The table lists the change in volume per atom, distance to the site's neighbours and gap between filled and empty levels of 7 vanadium-doped crystals that contain oxygen. All values were calculated with r2SCAN in VASP.

```
crystal    crystal structure                     defect  change in volume (%)  mean distance to neighbours (Å)  gap between filled and empty levels (eV)
SrSnO3                   R-3  V-doped, cell of 30 atoms                 -2.03                             1.98                                     0.918
Ba2HfO4               I4/mmm  V-doped, cell of 35 atoms                 -1.81                             1.98                                     1.094
NbPO5                 P4/nmm  V-doped, cell of 28 atoms                 -1.46                             1.84                                     1.957
TiGeO4                I4_1/a  V-doped, cell of 24 atoms                 -1.22                             2.08                                     0.874
Li2ZrTeO6                 R3  V-doped, cell of 40 atoms                 -0.76                             1.89                                     0.000
CaWO4                 I4_1/a  V-doped, cell of 24 atoms                 -0.73                             1.73                                     0.000
WMoO6                 P4/nmm  V-doped, cell of 32 atoms                 -0.72                             1.83                                     0.000
```

In most cases, the crystal with the larger change in volume per atom has the smaller gap between filled and empty levels. V-doped NbPO5 and V-doped SrSnO3 go against this tendency. The change in volume per atom of V-doped NbPO5 is larger, at -1.46 % against -2.03 %. Yet its gap between filled and empty levels is larger, at 1.957 eV against 0.918 eV.